## Table of bulk modulus, maximum zone-centre phonon frequency without LO shift and shear modulus for crystals of space group Pmm2

Here we look at 18 crystals of space group Pmm2. Their bulk modulus, maximum zone-centre phonon frequency without LO shift and shear modulus were calculated with PET-OMat-S in UPET and are given in the table.

```
crystal      bulk modulus (GPa)  max. phonon at Γ, no LO shift (cm⁻¹)  shear modulus (GPa)
Ta2NbN3                  299.91                                662.44               174.49
NbVCN                    306.29                                623.74               184.92
Ti3WSi4                  154.67                                421.42                61.10
ZrV2MoSi4                149.08                                418.56                51.02
Al3Ni3Ru2                184.17                                381.80                60.48
Pd2PtRuSi8               137.28                                359.87                 9.48
Ga3InSbP3                 59.25                                345.42                34.21
Mg3HgTe3S                 36.18                                328.48                12.72
MnCoNi2                  153.31                                283.54                83.29
MnNi6Pt                  177.53                                267.22                72.13
Co3Ni3Sn2                157.56                                253.02                52.48
Fe2Ni3Pd2Ru              144.99                                251.26                83.23
Zr3Ta3Sb2                126.01                                248.12                36.82
MnFeNi3Pd3               150.78                                242.62                75.49
ZnAg6Si                   86.46                                224.73                21.73
Zn3Pt3Sn2                 91.11                                224.28                20.41
TaNbPtRu5                255.77                                198.36               126.61
InAg6Sn                   70.13                                168.44                15.06
```

The bulk modulus and the shear modulus mostly rise together here. Not every pair fits. Pd2PtRuSi8 has a bulk modulus of 137.28 GPa and Ga3InSbP3 one of 59.25 GPa, so the bulk modulus of Pd2PtRuSi8 is higher, but the shear modulus of Pd2PtRuSi8 is lower: 9.48 GPa, compared with 34.21 GPa for Ga3InSbP3. Likewise, Co3Ni3Sn2 has a higher bulk modulus than Fe2Ni3Pd2Ru (157.56 GPa and 144.99 GPa, respectively), while its shear modulus is lower (52.48 GPa against 83.23 GPa). Averaged over the 3 crystals that contain niobium, the bulk modulus is 287.32 GPa. For the rest it is 125.23 GPa.